## Calculated densities for crystals of space group R3m that contain oxygen

We calculated densities for 8 crystals of space group R3m that contain oxygen with PBE+D3(BJ) in CP2K, and the results are collected in the table below. Mean atomic mass is listed for reference only. It comes from the formula, not from the calculations.

| crystal | density (g/cm³) | mean atomic mass (u) |
|---|---|---|
| MgCd4O5 | 5.817 | 55.4 |
| Ga2CO | 5.485 | 41.9 |
| MgAlInO4 | 4.812 | 32.9 |
| InGaZnO4 | 6.167 | 44.8 |
| AlGaO3 | 4.652 | 28.9 |
| MgZn2Cd2O5 | 5.498 | 46.0 |
| MgZnO2 | 4.154 | 30.4 |
| GeSnCO | 6.045 | 54.8 |

Of all the crystals listed, InGaZnO4 has the highest density (6.167 g/cm³) and MgZnO2 the lowest (4.154 g/cm³). Sorting by mean atomic mass mostly sorts by density as well: crystals with a higher mean atomic mass generally show a higher density. Compare MgCd4O5 with InGaZnO4: MgCd4O5 has the higher mean atomic mass, 55.4 u against 44.8 u, and still its density is lower, 5.817 g/cm³ against 6.167 g/cm³. The lower density of MgCd4O5 comes entirely from the space its atoms take up. Its volume per atom is 15.8 Å³, against 12.1 Å³ for InGaZnO4, which more than cancels the heavier atoms.